### Results for crystals of space group Pmma: mean nearest-neighbour distance, formation energy and density

This table holds the mean nearest-neighbour distance, formation energy and density of 14 crystals of space group Pmma. All values were computed in Quantum ESPRESSO 7.5 at the PBEsol level.

| crystal | mean nearest-neighbour distance (Å) | formation energy (eV/atom) | density (g/cm³) |
|---|---|---|---|
| NbCd | 2.7912 | 0.198 | 9.3 |
| BaSrPb2O6 | 2.2495 | -1.794 | 8.0 |
| NbVO4 | 1.8583 | -2.467 | 3.3 |
| FeCoNi2 | 2.4535 | -0.061 | 9.1 |
| IrW | 2.7121 | -0.308 | 21.2 |
| ScAl2GaO6 | 1.8761 | -2.823 | 4.7 |
| ZrTiGe2 | 2.6939 | -0.593 | 6.9 |
| AuHgTeI | 2.7747 | -0.132 | 8.4 |
| PtMo | 2.7157 | -0.360 | 16.3 |
| RhIrW2 | 2.7016 | -0.251 | 18.9 |
| RhW | 2.6950 | -0.191 | 16.5 |
| NbAg | 2.7364 | 0.233 | 9.9 |
| VPt | 2.6495 | -0.584 | 14.8 |
| LaAl4Co | 2.5336 | -0.516 | 4.8 |

Crystals with a larger mean nearest-neighbour distance mostly have a higher formation energy as well, though not in every case. This does not hold for PtMo against FeCoNi2. With 2.7157 Å its mean nearest-neighbour distance is larger than the 2.4535 Å of FeCoNi2, but its formation energy is lower: -0.360 eV/atom compared with -0.061 eV/atom. Of the crystals in the table, NbCd has the largest mean nearest-neighbour distance, 2.7912 Å, and NbVO4 the smallest, 1.8583 Å.